**Survey of crystals of space group Fdd2: volume per atom and density**

Calculations with PBEsol in VASP 6.6.1 give the volume per atom and density of the 10 crystals of space group Fdd2 listed below.

| crystal | volume per atom (Å³) | density (g/cm³) |
|---|---|---|
| Au2O3 | 13.115 | 11.19 |
| TiWSn4 | 20.809 | 9.40 |
| Au2Se3 | 22.704 | 9.23 |
| Nb2Te2O9 | 13.945 | 5.36 |
| NaBiS2 | 22.951 | 5.36 |
| Mn3O4 | 10.760 | 5.04 |
| SrSbBr | 33.453 | 4.79 |
| As2Se5 | 29.361 | 4.40 |
| TiAlSi | 15.027 | 3.79 |
| P2O5 | 12.877 | 2.61 |

For these crystals, the volume per atom and the density appear unrelated. Rule: density = mean atomic mass / volume per atom. In units of u and Å³, multiply the result by 1.6605 to obtain g/cm³. Au2Se3 and NaBiS2 have nearly the same volume per atom, 22.704 Å³ and 22.951 Å³, but clearly different densities: 9.23 g/cm³ and 5.36 g/cm³. The highest density belongs to Au2O3 (11.19 g/cm³), the lowest density to P2O5 (2.61 g/cm³).